Nickel vacancies: calculated maximum shift of a host atom and outward shift of the neighbours

Using UPET 0.3.1 with PET-OMat-S, maximum shift of a host atom and outward shift of the neighbours were calculated for 10 nickel vacancies. The table gives the results.

| crystal | crystal structure | defect | max. shift of a host atom (Å) | mean outward shift of neighbours (Å) |
|---|---|---|---|---|
| CoNiSi4 | Imma | Ni vacancy (site 2 of 2), cell of 23 atoms | 0.27 | -0.04 |
| AlNiCu | P3m1 | Ni vacancy, cell of 26 atoms | 0.07 | -0.01 |
| Ni3S4 | Fd-3m | Ni vacancy (6-fold site), cell of 27 atoms | 0.07 | 0.01 |
| Ni | R-3m | Ni vacancy, +1.6% biaxial strain in the (111) plane, cell of 26 atoms | 0.03 | -0.03 |
| NiSi | Pnma | Ni vacancy, cell of 31 atoms | 0.17 | -0.05 |
| MnNi6O8 | R-3m | Ni vacancy (site 2 of 2), cell of 29 atoms | 0.15 | 0.12 |
| Ni2SiGe | P2_1/m | Ni vacancy (site 1 of 2), cell of 31 atoms | 0.14 | -0.04 |
| CdNiO2 | R-3m | Ni vacancy, cell of 31 atoms | 0.16 | 0.16 |
| TiNiCu | I4mm | Ni vacancy, cell of 26 atoms | 0.03 | -0.02 |
| Ni7Ag | Fm-3m | Ni vacancy (next to 2 Ag and 10 Ni), cell of 31 atoms | 0.16 | -0.01 |

For these entries, maximum shift of a host atom and outward shift of the neighbours appear unrelated.